# Mean nearest-neighbour distance and entropy at 298 K of crystals of three elements

For 11 crystals of three elements, the mean nearest-neighbour distance and entropy at 298 K below were computed with r2SCAN using VASP 6.6.1.

```
crystal,structure,mean nearest-neighbour distance (Å),entropy at 298 K (J/(K·mol of atoms))
VGaO4,Cmcm,1.7521,16.4
Al3GaO6,R3,1.8674,11.3
NbAlO4,P2/c,1.8901,13.8
AlBiO3,R3c,1.9631,19.6
Al3As2N,Cmc2_1,2.0989,21.1
TiGaN2,P4/mmm,2.1046,18.6
InCuSe2,I-42d,2.4725,39.8
AlGaNi2,Heusler,2.4831,29.3
Mg4TeSe3,P-43m,2.6110,33.4
AlIn4Sb5,I-4m2,2.7937,42.1
MgHgTe2,P-4m2,2.8085,45.9
```

Broadly, entropy at 298 K and mean nearest-neighbour distance rise together, so a higher entropy at 298 K usually means a larger mean nearest-neighbour distance. VGaO4 goes against this: its entropy at 298 K is higher than that of Al3GaO6 (16.4 J/(K·mol of atoms) against 11.3 J/(K·mol of atoms)), yet its mean nearest-neighbour distance is smaller (1.7521 Å against 1.8674 Å). For the 4 crystals that contain oxygen, the entropy at 298 K averages 15.3 J/(K·mol of atoms). For the others it averages 32.9 J/(K·mol of atoms).